Below we give the mean nearest-neighbour distance, density and density of states near the Fermi level for 17 crystals that contain carbon, as calculated with WC in Quantum ESPRESSO 7.5. The mean atomic mass does not come from the calculations but follows directly from the formula.

| crystal | mean nearest-neighbour distance (Å) | mean atomic mass (u) | density (g/cm³) | DOS within 0.2 eV of the Fermi level (states/eV per atom) |
|---|---|---|---|---|
| Sc3SnC (Pm-3m) | 2.429 | 53 | 4.9 | 0.5 |
| Zr3TaC4 (Pm-3m) | 2.308 | 63 | 8.5 | 0.2 |
| Ti2AlC (P6_3/mmc) | 2.289 | 34 | 4.1 | 0.3 |
| ZrTaC2 (P4/mmm) | 2.273 | 74 | 10.4 | 0.3 |
| Ti2GeC (P6_3/mmc) | 2.261 | 45 | 5.7 | 0.4 |
| ZrNbCN (P4/mmm) | 2.242 | 53 | 7.5 | 0.4 |
| NbC (rock salt) | 2.229 | 52 | 7.9 | 0.4 |
| InC (P6_3/mmc) | 2.216 | 63 | 6.6 | 0.4 |
| Zr2Ta2CN (P3m1) | 2.209 | 95 | 10.7 | 0.6 |
| HfTiCN (P4/mmm) | 2.204 | 63 | 9.7 | 0.3 |
| WC (rock salt) | 2.179 | 98 | 15.7 | 0.5 |
| Ta2Nb2CN (P3m1) | 2.169 | 96 | 11.7 | 0.4 |
| Ti4CN3 (P4/mmm) | 2.106 | 31 | 5.4 | 0.4 |
| TiC (P6_3/mmc) | 2.071 | 30 | 4.2 | 0.1 |
| WC (zinc blende) | 2.025 | 98 | 12.7 | 0.5 |
| LaNiC2 (Amm2) | 1.865 | 55 | 6.8 | 0.5 |
| YNiC2 (Amm2) | 1.819 | 43 | 6.0 | 0.3 |

WC (rock salt) has the highest density in the table (15.7 g/cm³), and Ti2AlC has the lowest density (4.1 g/cm³). A higher density mostly goes with a higher mean atomic mass in this set. The trend does not hold for NbC and InC. Although the density of NbC is higher (7.9 g/cm³ against 6.6 g/cm³), its mean atomic mass is lower (52 u against 63 u). InC contains heavier atoms than NbC yet has the lower density. The reason is the space each atom occupies, 16.0 Å³ for InC against 11.1 Å³ for NbC, because density is the mean atomic mass divided by this volume. For the 5 entries that contain titanium, the average density comes to 5.8 g/cm³, while the remaining entries average 9.1 g/cm³.